The table below lists the band gap, electron affinity and ionisation energy of 12 films with (11-20) faces, all calculated with HSE06@PBE in GPAW. The crystal structures were relaxed beforehand with r2SCAN, not with the method used for these values.

```
crystal	crystal structure	film	band gap (eV)	electron affinity (eV)	ionisation energy (eV)
AlInO3(11-20)	R3m	9.7 Å	2.94	4.0	6.918
KInS2(11-20)	R-3m	5.8 Å	2.69	2.6	5.299
ZnCdTe2(11-20)	P3m1	6.6 Å	2.67	3.3	5.933
MgPbTeSe(11-20)	R3m	4.3 Å	2.57	3.1	5.634
MgPbSe2(11-20)	R-3m	8.1 Å	2.38	3.2	5.547
MgHg2S3(11-20)	P3m1	6.2 Å	2.34	4.1	6.394
AlGa4As5(11-20)	R3m	4.0 Å	2.32	3.4	5.704
SiGe(11-20)	wurtzite	9.8 Å, H-capped	1.93	3.0	4.914
GaInP2(11-20)	R3m	10.0 Å	1.69	3.9	5.631
InAlN2(11-20)	P3m1	5.0 Å	1.65	4.3	5.931
K2PtC2(11-20)	P-3m1	10.4 Å	1.45	1.5	2.979
AlInSbP(11-20)	R3m	10.7 Å	1.39	3.9	5.329
```

Of all the entries, K2PtC2(11-20) has the lowest ionisation energy (2.979 eV), while AlInO3(11-20) has the highest (6.918 eV). As a rough rule, crystals with a larger electron affinity here also tend to have a higher ionisation energy, though not in every case. For AlInSbP(11-20) and MgPbTeSe(11-20), the electron affinity is 3.9 eV and 3.1 eV, and the ionisation energy is 5.329 eV and 5.634 eV. Here the crystal with the larger electron affinity has the lower ionisation energy, against the tendency.